### Crystals with the zinc-blende structure: lattice parameters a

The rows hold 7 crystals with the zinc-blende structure. Their lattice parameters a are calculated values, obtained with r2SCAN+D4 in VASP. Mean atomic mass comes from the formula alone, not from the calculations.

```
crystal  a (Å)  mean atomic mass (u)
PtTe     5.956                161.34
PtSe     5.625                137.03
SnTe     7.139                123.16
CdTe     6.533                120.00
InAs     6.087                 94.87
TiTe     6.202                 87.73
TiSe     5.708                 63.42
```

Mean atomic mass and lattice parameter a show no clear relation in this table.